The band gaps of crystals that contain selenium

The following table gives calculated band gaps for 15 crystals that contain selenium. The calculations used G0W0@PBE as implemented in VASP. Before these calculations, the structures had been relaxed using PBE+D3(BJ). The mean atomic mass is given by the composition alone and requires no calculation of the crystal.

<table>
<tr><th>crystal</th><th>mean atomic mass (u)</th><th>band gap (eV)</th></tr>
<tr><td>MoTeSe (P6_3mc)</td><td>100.84</td><td>0.76</td></tr>
<tr><td>WMo3Te2Se6 (Pm)</td><td>100.06</td><td>0.97</td></tr>
<tr><td>W4Se3S5 (P1)</td><td>94.38</td><td>1.25</td></tr>
<tr><td>GaIn3Se4 (P1)</td><td>91.26</td><td>1.33</td></tr>
<tr><td>WMo3Te2Se3S3 (Pm)</td><td>88.33</td><td>0.94</td></tr>
<tr><td>Sn3Se4S2 (R3)</td><td>81.79</td><td>1.08</td></tr>
<tr><td>Sn3Se4S2 (P-1)</td><td>81.79</td><td>1.05</td></tr>
<tr><td>SnSeS (P2_1/m)</td><td>76.58</td><td>1.17</td></tr>
<tr><td>AlGaTeSe (P3m1)</td><td>75.82</td><td>1.39</td></tr>
<tr><td>GaSe (C2/m)</td><td>74.35</td><td>1.34</td></tr>
<tr><td>Ga4Se3S (Pm)</td><td>68.48</td><td>1.87</td></tr>
<tr><td>Al2TeSe (P-6m2)</td><td>65.13</td><td>1.57</td></tr>
<tr><td>Ga2SeS (P6_3mc)</td><td>62.62</td><td>2.11</td></tr>
<tr><td>SiSe2 (Ibam)</td><td>62.01</td><td>2.82</td></tr>
<tr><td>Al4SeS3 (P3m1)</td><td>35.38</td><td>2.22</td></tr>
</table>

The band gap ranges from 0.76 eV for MoTeSe to 2.82 eV for SiSe2. A higher mean atomic mass tends to go with a smaller band gap, although not in every case. One departure from the trend concerns W4Se3S5 and Sn3Se4S2 (P-1). The mean atomic mass is 94.38 u for W4Se3S5 and 81.79 u for Sn3Se4S2 (P-1), while the band gap is 1.25 eV and 1.05 eV respectively, so the band gap of W4Se3S5 is larger. Likewise, GaIn3Se4 and Sn3Se4S2 (R3) do not follow the pattern. With 91.26 u, GaIn3Se4 has the higher mean atomic mass of the two, compared with 81.79 u for Sn3Se4S2 (R3), yet the band gap of GaIn3Se4 (1.33 eV) is larger than that of Sn3Se4S2 (R3) (1.08 eV). The 3 crystals that contain molybdenum have a mean band gap of 0.89 eV. For the others, the mean is 1.60 eV.